Below, 14 crystals that contain tin are compared by their Poisson's ratio, Young's modulus and longitudinal speed of sound. Every entry is a calculated result, obtained with PET-OMat-S in UPET.

```
crystal	Poisson's ratio	Young's modulus (GPa)	longitudinal speed of sound (km/s)
V4Co4Si3Sn (P-43m)	0.2883	221.3	6.744
MnSnS2 (C2/m)	0.3046	74.3	4.633
GeSnC6 (P-42m)	0.2372	342.3	8.395
NiCu5Sn2 (Pmm2)	0.3439	107.4	4.312
InAgSn (P3m1)	0.3533	39.1	2.849
Si3Ge4SnC8 (Fmm2)	0.1713	337.8	8.435
Sc3SnC (Pm-3m)	0.1900	189.3	6.629
ZrCuSn2 (P4/nmm)	0.3002	109.7	4.301
GeSn2Te2Se (P3m1)	0.2647	40.7	2.909
Si3Sn (P-4m2)	0.2464	105.5	5.963
Ge6SnPbTe8 (Cm)	0.2582	44.6	2.971
InNiAuSn (P3m1)	0.3487	77.7	3.511
NiCuAgSn (Pmmm)	0.3618	93.5	4.102
Cu5AgSn2 (Pmm2)	0.3629	80.0	3.899
```

- The longitudinal speed of sound and the Young's modulus tend to increase together.
- The tendency does not hold for MnSnS2 and NiCuAgSn: MnSnS2 has the higher longitudinal speed of sound, 4.633 km/s against 4.102 km/s, but a lower Young's modulus, 74.3 GPa against 93.5 GPa.
- Among the 3 entries that contain carbon, the mean Young's modulus is 289.8 GPa. Among the other entries, it is 90.3 GPa.